We calculate the density, mean nearest-neighbour distance and band gap of 16 crystals of space group Imm2. We use LDA and run the calculations in GPAW. The table below shows the results. The column of mean atomic mass needs no calculation. The formula determines it.

```
crystal    density (g/cm³)  mean nearest-neighbour distance (Å)  mean atomic mass (u)  band gap (eV)
MgHg2Te2S             6.72                                2.627                   119            0.0
GaIn2Sb3              5.89                                2.674                   111            0.0
TaNbAs2              10.50                                2.582                   106            0.0
MgZn2Te3              5.22                                2.615                    90            1.6
In3As2P               5.52                                2.551                    88            0.0
In3As2N               6.28                                2.302                    85            0.0
TaNbP2                9.15                                2.499                    84            0.0
HfTaNbC3             12.17                                2.218                    81            0.0
HfTaVC3              11.80                                2.156                    74            0.0
Mg3Te2Se              3.79                                2.617                    68            2.1
MgZn2Se3              4.77                                2.428                    65            1.6
Si4GeSn               3.79                                2.406                    51            0.2
Ga4PN3                5.49                                1.990                    44            0.2
MgZn2S3               3.55                                2.310                    42            2.4
SrCaCuO3              5.16                                2.058                    40            0.0
MgZn2O3               4.98                                1.939                    34            1.5
```

At the top of the mean nearest-neighbour distance scale stands GaIn2Sb3, with 2.674 Å. At the bottom stands MgZn2O3, with 1.939 Å. Crystals with a higher mean atomic mass mostly have a larger mean nearest-neighbour distance as well. Mg3Te2Se has a mean atomic mass of 68 u and a mean nearest-neighbour distance of 2.617 Å. In3As2N has a higher mean atomic mass, 85 u. Its mean nearest-neighbour distance, 2.302 Å, is nonetheless smaller. This pair goes against the trend. Expect the band gaps from LDA to be smaller than measured ones, as they usually are.